### Calculated formation energy, density and mean nearest-neighbour distance of crystals of space group C2/m

For 10 crystals of space group C2/m, the formation energy, density and mean nearest-neighbour distance were calculated in VASP 6.6.1 at the r2SCAN level and are listed below.

| crystal | formation energy (eV/atom) | density (g/cm³) | mean nearest-neighbour distance (Å) |
|---|---|---|---|
| MnH4Cl2O2 | -1.258 | 2.32 | 1.38 |
| ZrAl5C6 | 0.232 | 4.01 | 2.12 |
| W6C5 | 0.102 | 15.99 | 2.15 |
| TiNb4CN4 | -1.255 | 7.61 | 2.16 |
| ZrHf2Ti2N5 | -1.961 | 9.33 | 2.18 |
| Ta3AlC4 | -0.519 | 11.89 | 2.18 |
| Y3Sc4N7 | -2.081 | 5.03 | 2.29 |
| Au3BiS4 | -0.090 | 8.88 | 2.48 |
| Zr2NbAl9 | -0.486 | 4.26 | 2.74 |
| Pb4SeS3 | -0.674 | 7.62 | 3.00 |

At the top of the formation energy range sits ZrAl5C6 with 0.232 eV/atom. At the bottom is Y3Sc4N7 with -2.081 eV/atom. In this set, knowing the density of a crystal says little about its formation energy. The 3 crystals that contain nitrogen have a mean formation energy of -1.766 eV/atom. The others average -0.385 eV/atom.